Computed density, lattice parameter a and lattice thermal conductivity at 300 K across crystals of space group I-42m

Calculations with PET-OMat-S in UPET provided the density, lattice parameter a and lattice thermal conductivity at 300 K of 13 crystals of space group I-42m, which are summarized in the table below. The mean atomic mass requires no calculation of the crystal. It is obtained from the formula alone.

| crystal | density (g/cm³) | mean atomic mass (u) | a (Å) | lattice thermal conductivity at 300 K (W/(m K)) |
|---|---|---|---|---|
| GaAl3N4 | 3.928 | 25.8 | 4.44 | 87.34 |
| Si7C | 2.494 | 26.1 | 5.20 | 83.24 |
| Si7Ge | 2.691 | 33.7 | 5.50 | 54.17 |
| AlGa3P4 | 3.580 | 45.0 | 5.51 | 45.52 |
| Ga3InP4 | 4.195 | 56.0 | 5.62 | 42.35 |
| Si7Sn | 2.977 | 39.4 | 5.61 | 36.66 |
| GaAl3As4 | 3.958 | 56.3 | 5.74 | 35.87 |
| AlGa2InP4 | 3.797 | 50.6 | 5.61 | 30.47 |
| Al3GaSb4 | 4.384 | 79.7 | 6.23 | 27.15 |
| AlGa2InAs4 | 4.804 | 72.6 | 5.85 | 16.50 |
| MgGa2Se4 | 4.358 | 68.5 | 5.55 | 8.57 |
| Cu2ZnSnS4 | 4.487 | 54.9 | 5.45 | 8.41 |
| MgIn2Se4 | 4.564 | 81.4 | 5.89 | 5.09 |

When the crystals are compared pairwise, the one with the higher mean atomic mass mostly has the lower lattice thermal conductivity at 300 K. An exception is found in Al3GaSb4 and Cu2ZnSnS4. The mean atomic mass is 79.7 u for Al3GaSb4 and 54.9 u for Cu2ZnSnS4, so Al3GaSb4 has the higher mean atomic mass, while its lattice thermal conductivity at 300 K, 27.15 W/(m K), is higher than that of Cu2ZnSnS4, 8.41 W/(m K). The same kind of deviation is seen between Ga3InP4 and AlGa2InP4. The mean atomic mass of Ga3InP4 is higher than that of AlGa2InP4 (56.0 u and 50.6 u), and yet the lattice thermal conductivity at 300 K of Ga3InP4 is higher, at 42.35 W/(m K) against 30.47 W/(m K).